**Change in volume per atom, distance to the site's neighbours and gap between filled and empty levels of rhodium-doped crystals**

The table lists change in volume per atom, distance to the site's neighbours and gap between filled and empty levels for 8 rhodium-doped crystals. All values were calculated at the r2SCAN level with the unnamed plane-wave code.

| crystal | crystal structure | defect | change in volume (%) | mean distance to neighbours (Å) | gap between filled and empty levels (eV) |
|---|---|---|---|---|---|
| Ga2O3 | C2/m | Rh-doped, cell of 30 atoms | 0.82 | 2.043 | 1.8 |
| Ge | diamond | Rh-doped, cell of 32 atoms | −0.41 | 2.377 | 0.0 |
| Cu2ZnSnS4 | I-4 | Rh-doped, cell of 32 atoms | −2.12 | 2.294 | 0.0 |
| PbTe | rock salt | Rh-doped, cell of 32 atoms | −2.16 | 2.831 | 0.0 |
| SiN2 | Pa-3 | Rh-doped, cell of 48 atoms | 1.81 | 1.996 | 0.3 |
| SnS | Pnma | Rh-doped, cell of 32 atoms | −2.75 | 2.430 | 0.2 |
| CuInS2 | I-42d | Rh-doped, cell of 32 atoms | −2.26 | 2.313 | 0.0 |
| MgO | rock salt | Rh-doped, cell of 54 atoms | 0.80 | 2.185 | 1.1 |

Change in volume per atom: maximum 1.81 % for Rh-doped SiN2, minimum −2.75 % for Rh-doped SnS. Distance to the site's neighbours and change in volume per atom tend to move in opposite directions across the table. One exception: distance to the site's neighbours is 2.377 Å for Rh-doped Ge and 2.294 Å for Rh-doped Cu2ZnSnS4, while change in volume per atom is −0.41 % for Rh-doped Ge and −2.12 % for Rh-doped Cu2ZnSnS4, so the change in volume per atom of Rh-doped Ge is larger despite its larger distance to the site's neighbours.